For this part of the report we calculated the volume per atom and density of 16 crystals of three elements using rSCAN in VASP 6.6.1, and the results are collected in the table. The mean atomic mass column is simply worked out from each formula.

```
crystal          structure  mean atomic mass (u)  volume per atom (Å³)  density (g/cm³)
HfWSi                 I4mm                130.14                  16.7             13.0
SrCoO3    cubic perovskite                 38.91                  10.9              5.9
MgSc2C2              P-3m1                 27.65                  13.3              3.4
LaScO3                P3m1                 46.37                  13.8              5.6
ZnGeN2                P3m1                 41.51                  11.5              6.0
ZrHf2C3             I4/mmm                 80.71                  12.6             10.6
RbCdBr3           P6_3/mmc                 87.52                  34.0              4.3
Al2CoOs             P4/mmm                 75.78                  12.5             10.0
NiRuGe2             P2_1/m                 76.26                  14.1              8.9
In7Au4Pd             P-43m                141.50                  23.0             10.2
PtWGe                P-62m                150.52                  15.3             16.3
LaFeGe3               I4mm                 82.53                  18.7              7.3
ScAlN2              P4/mmm                 24.99                  10.0              4.1
BiTeF               P6_3mc                118.53                  27.8              7.1
Cr2GeC            P6_3/mmc                 47.16                  11.0              7.1
Ti2GaN                 R3m                 44.87                  12.9              5.8
```

RbCdBr3 comes out with the largest volume per atom in the table, 34.0 Å³, while ScAlN2 has the smallest, 10.0 Å³. Most of the time, the crystals whose mean atomic mass is higher are also the ones whose volume per atom is larger. This does not hold for Cr2GeC and MgSc2C2, though: the mean atomic mass of Cr2GeC is higher (47.16 u compared with 27.65 u), yet its volume per atom is smaller than that of MgSc2C2 (11.0 Å³ compared with 13.3 Å³).